## A survey of mean nearest-neighbour distances in crystals that contain titanium

For 12 crystals that contain titanium, we collect here the mean nearest-neighbour distances as calculated with SevenNet-l3i5 using SevenNet. Note on the columns: the mean atomic mass is derived from the formula, not from the calculations.

```
crystal,structure,mean nearest-neighbour distance (Å),mean atomic mass (u)
MgTi2O5,Cmc2_1,1.921,25.00
Sc3TiAl2O9,P4/mmm,1.975,25.38
Ti2CN,P4/mmm,2.151,30.44
Zr2TiO6,Immm,2.143,36.26
Sr2TiMnO6,Fm-3m,2.097,37.40
Sr2TiO4,I4/mmm,2.126,41.01
TiNbN2,P3m1,1.992,42.20
TiWN2,P-3m1,2.173,64.93
HfTiSi2,P2_1/m,2.539,70.63
TiPbN2,R-3m,2.268,70.77
TiNiMo2Ge8,Pm,2.576,73.29
TiAg,CsCl type,2.834,77.87
```

There is a general trend for the mean atomic mass to be higher where the mean nearest-neighbour distance is larger. Still, there are departures from the trend, such as Ti2CN and TiNbN2. Here Ti2CN has the larger mean nearest-neighbour distance, at 2.151 Å against 1.992 Å, while its mean atomic mass is lower, at 30.44 u against 42.20 u. The mean nearest-neighbour distance of Ti2CN, 2.151 Å, is close to that of TiWN2, 2.173 Å. Their mean atomic mass values, however, are clearly apart (30.44 u for Ti2CN and 64.93 u for TiWN2). The largest mean nearest-neighbour distance in the table belongs to TiAg (2.834 Å), and the smallest to MgTi2O5 (1.921 Å).